# Crystals that contain germanium: density and formation energy

For 19 crystals that contain germanium, the table gives the density and formation energy obtained from PBEsol calculations in GPAW.

\begin{tabular}{lrr}
\hline
crystal & density (g/cm³) & formation energy (eV/atom) \\
\hline
TiCo6Ge6 (P6/mmm) & 8.534 & -0.3735 \\
Ge3C2 (Imm2) & 5.879 & 0.4851 \\
Ni3PdPt2SiGe2 (Pm) & 11.768 & -0.4857 \\
Ge5PbC6 (P3m1) & 6.876 & 0.6323 \\
SiGe3Sn6 (Pm) & 5.396 & 0.0619 \\
CdGeO3 (R-3) & 6.814 & -1.5293 \\
SiGeSnSe6 (P2) & 3.623 & -0.0884 \\
CaGe2 (CdI2 type) & 4.530 & -0.4982 \\
TiCo6Si2Ge4 (P-6m2) & 7.850 & -0.4695 \\
Si15Ge (Amm2) & 2.527 & 0.0078 \\
GeSb2O5 (Cmc2\_1) & 5.844 & -1.4462 \\
ZrMoGe2 (R-3m) & 7.695 & -0.2246 \\
ZrGe2SnO8 (C222) & 5.437 & -2.0780 \\
NiPtGe (Amm2) & 13.313 & -0.3712 \\
KGeI2Br (P4/mmm) & 4.051 & -1.0219 \\
SiGe3C2 (P3m1) & 4.527 & 1.2656 \\
Ge3P4 (Fd-3m) & 4.228 & 0.2108 \\
Si2Ge3Sn (Cm) & 4.601 & 0.0690 \\
Ru2SiGe (Pmn2\_1) & 9.045 & -0.4192 \\
\hline
\end{tabular}

At 13.313 g/cm³, the density of NiPtGe is the highest in the set. That of Si15Ge, 2.527 g/cm³, is the lowest. Between the formation energy and the density, no clear relation can be seen in these results. Some of these crystals exist only on paper, and calculations like these do not tell whether all of them can be made.